The table below covers 7 crystals of space group I2_12_12_1 that contain sulfur. For each one it gives the lattice parameter c, band gap and volume per atom as I computed them with r2SCAN in GPAW.

```
crystal   c (Å)  band gap (eV)  volume per atom (Å³)
AlAgSeS  10.632          2.059                  22.9
SnSeS    10.199          2.001                  30.5
InAgTeS  12.004          0.665                  28.9
GaAgTeS  11.167          1.065                  25.8
InCuSeS  11.419          0.200                  22.9
ScAgTeS  12.091          1.359                  28.6
GeSeS     9.288          2.216                  26.2
```

ScAgTeS has the largest lattice parameter c in the table at 12.091 Å, and GeSeS has the smallest lattice parameter c at 9.288 Å. The band gap and the lattice parameter c run against each other fairly well: a larger band gap mostly means a smaller lattice parameter c, with some exceptions. I'd point to ScAgTeS and InCuSeS as one exception. The band gap is 1.359 eV for ScAgTeS and 0.200 eV for InCuSeS, while the lattice parameter c is 12.091 Å for ScAgTeS and 11.419 Å for InCuSeS, so the lattice parameter c of ScAgTeS is larger despite its larger band gap. The mean lattice parameter c is 10.384 Å among the 4 crystals that contain selenium, against 11.754 Å among those that don't.